# Calculated minimum direct gaps of crystals that contain copper

For this exercise I calculated the minimum direct gaps of 14 crystals that contain copper with SCAN, running GPAW 26.7.0, and collected the results in the table below. For the structures themselves I relied on a prior relaxation with PBEsol. Only the mean atomic mass is not a calculated result here. The formula determines it.

| crystal | structure | minimum direct gap (eV) | mean atomic mass (u) |
|---|---|---|---|
| Cu2ZnSnS4 | I-42m | 0.27 | 54.93 |
| Ga2CuAgSe4 | I-4 | 0.47 | 78.34 |
| LiTa2CuO6 | R32 | 1.03 | 52.84 |
| InCuO2 | R-3m | 1.16 | 52.59 |
| InCuO2 | P6_3/mmc | 1.17 | 52.59 |
| Al2CuAgSe4 | I-4 | 1.41 | 67.66 |
| GaInCu2O4 | P-3m1 | 1.46 | 46.95 |
| AlInCu2O4 | P2/m | 1.48 | 41.61 |
| ScInCu2O4 | C2/m | 1.57 | 43.86 |
| ScInCu2O4 | P-3m1 | 1.57 | 43.86 |
| ScGaCu2O4 | P-3m1 | 2.01 | 38.22 |
| GaCuO2 | P6_3/mmc | 2.15 | 41.32 |
| AlGaCu2O4 | P-3m1 | 2.62 | 35.97 |
| AlCuO2 | P6_3/mmc | 2.80 | 30.63 |

In most cases, the crystals whose minimum direct gap is larger are those whose mean atomic mass is lower. Compare Al2CuAgSe4 with LiTa2CuO6: with minimum direct gap values of 1.41 eV and 1.03 eV, the minimum direct gap of Al2CuAgSe4 is larger. Its mean atomic mass, however, is higher, at 67.66 u against 52.84 u.